VASP calculations with PBEsol gave the minimum direct gap, formation energy, mean nearest-neighbour distance and density of the 10 crystals of space group Cm set out in the table.

```
crystal,minimum direct gap (eV),formation energy (eV/atom),mean nearest-neighbour distance (Å),density (g/cm³)
YSc2AlO6,3.701,-3.38,1.979,4.2
Sc2AlBiO6,2.241,-2.79,2.019,6.0
YSc4Al2N7,1.024,-1.74,2.119,4.6
Mg4Se3S,2.635,-1.27,2.504,3.0
Sc2GaInS6,1.681,-1.22,2.394,3.7
Ga4As3F3,0.762,-1.15,2.124,5.0
Cd4Te3Se,0.420,-0.41,2.728,5.8
Ga6SbAsP4,0.737,-0.32,2.381,4.7
Ga5SbAs3P,0.317,-0.27,2.433,5.2
Ge6TeSe5,0.326,-0.21,2.671,5.8
```

By and large, the minimum direct gap falls as the formation energy rises. Crystals whose formation energy is higher tend to have a minimum direct gap that is smaller. Mg4Se3S goes against this: its formation energy is higher than that of Sc2AlBiO6 (-1.27 eV/atom against -2.79 eV/atom), yet its minimum direct gap is larger (2.635 eV against 2.241 eV).